**Results for crystals of space group P-3m1: formation energies**

For 19 crystals of space group P-3m1, the formation energies given here were obtained from calculations with PBEsol, performed in SIESTA. Of the quantities listed, the mean atomic mass alone is taken from the formula and not from the calculations.

```
crystal     mean atomic mass (u)  formation energy (eV/atom)
Sc2AlN3                    26.49                     -2.0187
Ti8Al2C3N3                 32.18                     -1.3717
TiNbCrN3                   39.13                     -1.4505
LaYSc2O6                   41.37                     -3.6696
Zr2SN2                     48.50                     -2.0903
V3WN4                      49.09                     -1.3383
Zr2HfCN2                   66.83                     -1.8171
SiSn                       73.40                      0.2286
Sr2CaSe3                   75.37                     -2.1938
Lu2O3                      79.59                     -3.6588
TaVC                       81.30                     -0.5662
Mn3Te2Se                   83.16                     -0.0242
Cu5Pt                      85.47                     -0.0176
BaMg2Sb2                   85.89                     -0.8164
InFe2Rh3                   89.21                     -0.0889
GeSn2Se3                   91.16                     -0.4147
ZnCoTe2                    94.88                      0.0469
Cd3Te2Se                  111.90                     -0.3207
PtWTe4                    148.22                      0.0250
```

The formation energy ranges from -3.6696 eV/atom for LaYSc2O6 to 0.2286 eV/atom for SiSn. The mean atomic mass and the formation energy vary largely in the same direction: a higher mean atomic mass usually coincides with a higher formation energy. GeSn2Se3 and SiSn do not follow the tendency. The mean atomic mass is 91.16 u for GeSn2Se3 and 73.40 u for SiSn, so higher for GeSn2Se3, while the formation energy of GeSn2Se3 (-0.4147 eV/atom) is lower than that of SiSn (0.2286 eV/atom). A further exception is found for Lu2O3 and Ti8Al2C3N3: Lu2O3 has the higher mean atomic mass of the two (79.59 u against 32.18 u), yet its formation energy of -3.6588 eV/atom is lower than that of Ti8Al2C3N3 (-1.3717 eV/atom). A comparison of averages gives a mean formation energy of -0.0682 eV/atom for the 4 crystals that contain tellurium, against -1.4189 eV/atom for all other entries. These calculations make no statement about whether the crystals can all be obtained, and certain of them are known only as computed structures.